# Table of density and lattice parameter c for crystals of space group I422 that contain lead

For 6 crystals of space group I422 that contain lead, the density and lattice parameter c were calculated with PBEsol, using SIESTA, and are given in the following table.

```
crystal,density (g/cm³),c (Å)
HgRhPb4,12.7,5.70
NiAuPb4,12.8,5.58
CoAuPb4,12.9,5.63
HgPtPb4,13.2,5.64
AgAuPb4,12.4,5.75
AuRhPb4,13.3,5.78
```

Of all crystals listed, AuRhPb4 has the largest lattice parameter c (5.78 Å) and NiAuPb4 the smallest (5.58 Å). The density gives no reliable indication of the lattice parameter c in this set.